## Fermi velocity and density of states near the Fermi level of crystals of two elements

Listed here are 9 crystals of two elements with their Fermi velocity and density of states near the Fermi level, as calculated with r2SCAN in GPAW 26.7.0. The structures used here had been relaxed beforehand with PBEsol, not with the method of the calculations themselves. Of the quantities listed, only the mean atomic mass is not a calculated value, because it is given by the formula.

| crystal | structure | mean atomic mass (u) | mean Fermi velocity (×10⁵ m/s) | DOS within 0.2 eV of the Fermi level (states/eV per atom) |
|---|---|---|---|---|
| InTl | R-3m | 159.60 | 12.8 | 0.4 |
| TiTa2 | P-3m1 | 136.59 | 3.3 | 1.5 |
| HfRh3 | Cu3Au type | 121.81 | 4.7 | 0.8 |
| AgSn | P4/mmm | 113.29 | 12.7 | 0.3 |
| SnP | I4mm | 74.84 | 14.3 | 0.2 |
| FeNi3 | Cu3Au type | 57.98 | 4.0 | 0.6 |
| TiCu | P4/nmm | 55.71 | 4.0 | 0.6 |
| Al3In | Cmmm | 48.94 | 12.0 | 0.4 |
| TiH2 | fluorite | 16.63 | 2.0 | 0.5 |

On the whole, the Fermi velocity is lower where the density of states near the Fermi level is higher. The tendency does not hold for HfRh3 and TiH2: with 0.8 states/eV per atom the density of states near the Fermi level of HfRh3 is higher than the 0.5 states/eV per atom of TiH2, while the Fermi velocity of HfRh3, 4.7 ×10⁵ m/s, is higher than that of TiH2, 2.0 ×10⁵ m/s. Averaged over the 3 crystals that contain titanium, the density of states near the Fermi level comes to 0.9 states/eV per atom, against 0.5 states/eV per atom for the rest.